# Maximum shift of a host atom, maximum gap near the Fermi level, outward shift of the neighbours and defect formation energy calculated for selenium vacancies

The table below gives the maximum shift of a host atom, maximum gap near the Fermi level, outward shift of the neighbours and defect formation energy of 10 selenium vacancies. All values were obtained from r2SCAN calculations carried out in the unnamed code.

```
crystal,crystal structure,defect,max. shift of a host atom (Å),max. gap near the Fermi level (eV),mean outward shift of neighbours (Å),defect formation energy (eV)
Mg2SnPbSe4,Pmm2,"Se vacancy (site 2 of 4), cell of 31 atoms",0.413,0.59,-0.1,2.63
MgMnCr4Se8,F-43m,"Se vacancy (next to 3 Cr and 1 Mn), cell of 27 atoms",0.468,0.24,0.2,3.45
Pb7TeSe5S,R3m,"Se vacancy (site 2 of 5), cell of 41 atoms",0.353,0.67,-0.1,2.56
VSeO4,P2_1/c,"Se vacancy, cell of 47 atoms",0.320,0.98,0.1,0.88
GaCuHg2Se4,I-42m,"Se vacancy, cell of 31 atoms",0.853,0.49,-0.2,2.02
Cd3HgTe2SeS,Cm,"Se vacancy, cell of 31 atoms",2.100,1.00,-0.2,2.07
Zn3Hg2Se5,R3m,"Se vacancy (site 2 of 5), cell of 29 atoms",0.686,0.59,-0.4,1.45
Cd2SeS,P-4m2,"Se vacancy, cell of 31 atoms",0.463,1.80,-0.5,3.17
SrAgBiSe3,P2_1/m,"Se vacancy (next to 1 Ag, 2 Bi and 3 Sr), cell of 23 atoms",0.575,1.37,-0.1,2.08
CaSeO4,I4_1/a,"Se vacancy, cell of 23 atoms",1.250,1.21,-0.3,6.58
```

For the crystals in the table, the maximum gap near the Fermi level and the defect formation energy appear to be unrelated. Of the crystals considered, the Se vacancy in CaSeO4 has the highest defect formation energy, at 6.58 eV, whereas the Se vacancy in VSeO4, at 0.88 eV, has the lowest.